Listed here are 11 crystals of space group Pmm2 together with their volume per atom, minimum direct gap and density. All values were obtained from r2SCAN calculations carried out in VASP.

| crystal | volume per atom (Å³) | minimum direct gap (eV) | density (g/cm³) |
|---|---|---|---|
| Al5GaAs6 | 22.85 | 1.8 | 3.96 |
| Li2TaNbO6 | 12.33 | 3.0 | 5.17 |
| Al2InP3 | 22.06 | 1.9 | 3.28 |
| AlTlAsP | 24.93 | 0.5 | 5.62 |
| BaSrZr2O6 | 14.59 | 4.1 | 5.73 |
| ZnSnAsP | 23.86 | 0.4 | 5.05 |
| AlGaAsP | 21.55 | 1.8 | 3.90 |
| Ca2TiSnO6 | 12.52 | 3.6 | 4.55 |
| Si3Ge4Sn | 22.93 | 0.5 | 4.47 |
| Zr3TiS8 | 24.25 | 1.4 | 3.30 |
| Sr2HfPbO6 | 14.52 | 1.8 | 7.51 |

Across the table, the minimum direct gap is usually smaller where the volume per atom is larger. The tendency does not hold for Al2InP3 and Sr2HfPbO6: Al2InP3 has the larger volume per atom of the two, 22.06 Å³ against 14.52 Å³, but its minimum direct gap, 1.9 eV, is larger than that of Sr2HfPbO6, 1.8 eV. For the 4 crystals that contain oxygen, the mean volume per atom comes to 13.49 Å³, whereas the other crystals average 23.20 Å³. At 24.93 Å³, AlTlAsP has the largest volume per atom in the table, and Li2TaNbO6, at 12.33 Å³, has the smallest.

Whether every one of these crystals can actually be made is not settled by such calculations. Some are known only on paper.